## Carbon-doped crystals and their maximum gap near the Fermi level, distance to the site's neighbours and change in volume per atom

Here we have 11 carbon-doped crystals, and for each one the table lists the maximum gap near the Fermi level, distance to the site's neighbours and change in volume per atom, which we calculated with GFN1-xTB in tblite.

```
crystal   crystal structure                                                                defect  max. gap near the Fermi level (eV)  mean distance to neighbours (Å)  change in volume (%)
BN                   Cmc2_1  C-doped, +1.6% biaxial strain in the (11-20) plane, cell of 32 atoms                                 9.0                             1.59                  0.27
B6PN5                    R3                                             C-doped, cell of 48 atoms                                 6.0                             1.61                  0.37
AlB5N6                   Cm                                             C-doped, cell of 48 atoms                                 3.4                             1.62                  0.46
B2PN                     Cm                                             C-doped, cell of 24 atoms                                 1.7                             1.66                 -0.11
B6AsP5                   Cm                                             C-doped, cell of 36 atoms                                 1.9                             1.69                 -3.18
Si5PbN8                R-3m                                             C-doped, cell of 28 atoms                                 1.5                             1.99                  0.99
Si3Ge                   R3m   C-doped, +1.5% biaxial strain in the (0001) plane, cell of 28 atoms                                 0.4                             2.04                 -2.78
Si                     R-3m      C-doped, +1% biaxial strain in the (111) plane, cell of 32 atoms                                 0.3                             2.05                 -2.10
Si4Ge5Sn                 Cm                                             C-doped, cell of 30 atoms                                 0.3                             2.07                 -4.96
SiGe                  I-4m2    C-doped, −0.8% biaxial strain in the (001) plane, cell of 30 atoms                                 0.2                             2.09                 -2.76
Si2Ge                 P-3m1                                             C-doped, cell of 24 atoms                                 0.2                             2.12                 -4.93
```

Among these crystals, C-doped Si5PbN8 has the largest change in volume per atom, 0.99 %, while C-doped Si4Ge5Sn has the smallest, -4.96 %. If you sort by distance to the site's neighbours, the change in volume per atom mostly goes down, so a larger distance to the site's neighbours tends to come with a smaller change in volume per atom. Against the trend, C-doped Si5PbN8 has a larger distance to the site's neighbours than C-doped BN, 1.99 Å against 1.59 Å, and a change in volume per atom that is larger, 0.99 % against 0.27 %. Compare C-doped Si and C-doped Si4Ge5Sn. Their distance to the site's neighbours is nearly the same, 2.05 Å and 2.07 Å, but their change in volume per atom differs clearly, -2.10 % against -4.96 %. The 5 crystals that contain nitrogen have a mean change in volume per atom of 0.40 %, and the rest have one of -3.45 %.